# Computed minimum direct gap, electron affinity and ionisation energy across films with (001) faces that contain oxygen

Below you'll find minimum direct gap, electron affinity and ionisation energy of 8 films with (001) faces that contain oxygen, as calculated with RPBE in VASP. The crystal structures had been relaxed with PBE before these calculations.

```json
[
  {"crystal": "BiAsO4(001)", "crystal structure": "I4_1/a", "film": "5.9 Å", "minimum direct gap (eV)": 2.751, "electron affinity (eV)": 4.591, "ionisation energy (eV)": 7.16},
  {"crystal": "KSClO3(001)", "crystal structure": "–", "film": "7 Å, S at the surface", "minimum direct gap (eV)": 2.204, "electron affinity (eV)": 3.807, "ionisation energy (eV)": 6.00},
  {"crystal": "KClO4(001)", "crystal structure": "–", "film": "7 Å, O at the surface", "minimum direct gap (eV)": 5.487, "electron affinity (eV)": 1.862, "ionisation energy (eV)": 7.35},
  {"crystal": "KSeClO3(001)", "crystal structure": "–", "film": "7 Å, Se at the surface", "minimum direct gap (eV)": 1.149, "electron affinity (eV)": 4.516, "ionisation energy (eV)": 5.65},
  {"crystal": "HfTiO4(001)", "crystal structure": "P2/c", "film": "10.3 Å", "minimum direct gap (eV)": 2.248, "electron affinity (eV)": 3.688, "ionisation energy (eV)": 5.94},
  {"crystal": "SrMoO4(001)", "crystal structure": "I4_1/a", "film": "12.2 Å", "minimum direct gap (eV)": 3.651, "electron affinity (eV)": 3.394, "ionisation energy (eV)": 7.04},
  {"crystal": "SiGeO4(001)", "crystal structure": "P2/c", "film": "7.0 Å", "minimum direct gap (eV)": 2.764, "electron affinity (eV)": 4.313, "ionisation energy (eV)": 7.08},
  {"crystal": "SrMgO2(001)", "crystal structure": "Pnma", "film": "17.1 Å", "minimum direct gap (eV)": 2.932, "electron affinity (eV)": 2.631, "ionisation energy (eV)": 5.40}
]
```

The largest electron affinity in the table belongs to BiAsO4(001) at 4.591 eV, and the smallest to KClO4(001) at 1.862 eV. By and large, the minimum direct gap is smaller for crystals whose electron affinity is larger. Not every crystal follows the trend. For BiAsO4(001) the electron affinity is 4.591 eV, larger than the 3.807 eV of KSClO3(001), and still its minimum direct gap (2.751 eV) is larger than that of KSClO3(001) (2.204 eV). Another case that goes against the trend is SiGeO4(001) versus HfTiO4(001). SiGeO4(001) has the larger electron affinity (4.313 eV against 3.688 eV), yet its minimum direct gap of 2.764 eV is larger than the 2.248 eV of HfTiO4(001).